**Table of calculated density and band gap: crystals of space group I-42m**

This memo collects calculated density and band gap for 13 crystals of space group I-42m. The calculations were run with PBE in VASP 6.6.1. The densities here are likely slightly too low, since PBE usually gives volumes a little larger than measured.

```
crystal	density (g/cm³)	band gap (eV)
MgNi3Te4	5.7	0.00
PbO2	8.1	0.00
GaIn3As4	5.3	0.00
FeRu2SnS4	5.5	0.00
CdHg3Se4	7.0	0.00
GaIn3P4	4.5	0.64
Al3GaSb4	4.4	0.73
MgCd3Se4	4.8	0.98
Ga3InP4	4.2	1.15
GaAl3As4	4.0	1.34
AlGa3P4	3.6	1.64
ZnBe3Se4	4.5	2.72
Be3CdS4	3.3	3.21
```

In most cases, a higher density goes together with a smaller band gap. One exception: ZnBe3Se4 has a higher density than Ga3InP4 (4.5 g/cm³ against 4.2 g/cm³), while the band gap of ZnBe3Se4 is larger (2.72 eV against 1.15 eV). Of the crystals in the table, PbO2 has the highest density, at 8.1 g/cm³, and Be3CdS4 has the lowest, at 3.3 g/cm³. The mean density is 4.0 g/cm³ for the 3 crystals that contain aluminium, and 5.3 g/cm³ for all the others.